Using ABINIT at the PBEsol level, I obtained the formation energies for 14 crystals that contain copper, as tabulated below. The mean atomic mass in the table is not a result of the calculations but follows directly from each formula.

```
crystal,structure,formation energy (eV/atom),mean atomic mass (u)
TaAl6Cu,P4/mmm,-0.1049,50.8
CuIr,CsCl type,0.3236,127.9
NiCu,WC type,0.0264,61.1
LiCu4BiO4,C2,-0.8234,53.4
MgScCu2,Heusler,-0.2036,49.1
Al2InCuO4,P-6m2,-2.1716,37.0
In3Cu,R-3m,0.0940,102.0
Nb6CoCu,Pm-3,-0.0128,85.0
InNiCu,P3m1,-0.0152,79.0
CoCu,WC type,0.1560,61.2
NbCuO3,R-3c,-1.9376,40.9
LiIn2CuF8,C2/m,-2.2630,37.7
Ga2InCuO4,P-6m2,-1.4381,47.7
Li2CuSb,P6_3/mmc,-0.4143,49.8
```

Of all entries, CuIr has the highest formation energy (0.3236 eV/atom) and LiIn2CuF8 the lowest (-2.2630 eV/atom). I observe a tendency for the mean atomic mass to increase along with the formation energy, with some exceptions. An exception: NiCu has a higher formation energy than InNiCu (0.0264 eV/atom against -0.0152 eV/atom), yet its mean atomic mass of 61.1 u is lower than the 79.0 u of InNiCu. Averaged over the 4 crystals that contain oxygen, the formation energy is -1.5927 eV/atom. The remaining crystals average -0.2414 eV/atom.